For 19 crystals of four elements, the onset of strong absorption and reflectance at 589 nm were calculated with r2SCAN (shifted to the PBE0 gap) in VASP 6.6.1. The results are listed in the table below.

```
crystal      structure  onset of absorption above 10 per μm (eV)  reflectance at 589 nm (%)
LaScAl2O6        P-3m1                                       6.3                        9.2
Li2GaInS4        I-42m                                       4.9                       13.3
ScInAg2S4         P2/m                                       3.8                       18.2
GaInAg2S4        I-42m                                       3.5                       19.0
ScAg2BiS4         P2/m                                       3.4                       27.6
GaInCu2S4        I-42m                                       3.2                       22.1
CdCu2SiSe4       I-42m                                       3.2                       23.5
MgPb2SeS2       I4/mmm                                       3.2                       28.1
MgAg2GeSe4         I-4                                       3.1                       20.5
CuSiPS             R3m                                       3.0                       25.3
MgAg2SnSe4         I-4                                       2.9                       22.0
CuSiSbS            R3m                                       2.9                       28.6
ScAg2SbS4         P2/m                                       2.8                       31.3
ScAg2AsS4         P2/m                                       2.7                       34.2
CuSiBiS            R3m                                       2.5                       32.8
CdCu2GeSe4       I-42m                                       2.2                       28.8
MgSn2SeS2       I4/mmm                                       2.2                       37.5
Ca6SiSnO2       P4/mmm                                       1.2                       31.9
Ca12SiSn3O4      Im-3m                                       1.1                       32.2
```

Of the crystals listed, LaScAl2O6 has the highest onset of strong absorption, 6.3 eV, and Ca12SiSn3O4 has the lowest, 1.1 eV. With some exceptions, the crystals with higher reflectances at 589 nm are those with lower onsets of strong absorption.

MgPb2SeS2 and MgAg2SnSe4 run against this tendency. Although the reflectance at 589 nm of MgPb2SeS2 is higher, 28.1 % as against 22.0 %, its onset of strong absorption (3.2 eV) is higher than that of MgAg2SnSe4 (2.9 eV). In the same way, the onset of strong absorption of ScAg2BiS4 (3.4 eV) is higher than that of MgAg2GeSe4 (3.1 eV), even though ScAg2BiS4 has the higher reflectance at 589 nm of the two (27.6 % and 20.5 % respectively). Averaged over the 4 crystals that contain tin, the onset of strong absorption is 1.9 eV, compared with 3.4 eV for the rest. The members of the series ScAg2AsS4 2.7 eV, ScAg2SbS4 2.8 eV, ScAg2BiS4 3.4 eV differ in a single element, taken from successive periods of one group. The onset of strong absorption grows from each member to the next.